**Results for crystals of space group P4/mmm that contain molybdenum (Fermi velocity and formation energy)**

I calculated the Fermi velocity and formation energy of 14 crystals of space group P4/mmm that contain molybdenum with PBE, using GPAW 26.7.0, and the values are collected in the table below.

| crystal | mean Fermi velocity (×10⁵ m/s) | formation energy (eV/atom) |
|---|---|---|
| TaMo3 | 6.6 | −0.122 |
| AlCu2Mo | 6.2 | −0.004 |
| AlCuMo2 | 5.5 | −0.003 |
| VMoC2 | 5.4 | −0.185 |
| ZrMoN2 | 4.8 | −0.905 |
| HfMoN2 | 4.8 | −0.881 |
| MoSeO2 | 4.7 | −1.233 |
| WMo3 | 4.7 | −0.007 |
| TiRu2Mo | 4.2 | −0.258 |
| Al2CoMo | 3.8 | −0.321 |
| TiAlMo2 | 3.7 | −0.109 |
| Mo2SiN | 3.3 | 0.523 |
| AgMo3 | 3.2 | 0.422 |
| TiFe2Mo | 2.9 | −0.103 |

In this table, Fermi velocity does not follow formation energy in any consistent direction. The spread in formation energy is set by Mo2SiN, at 0.523 eV/atom, and MoSeO2, at −1.233 eV/atom.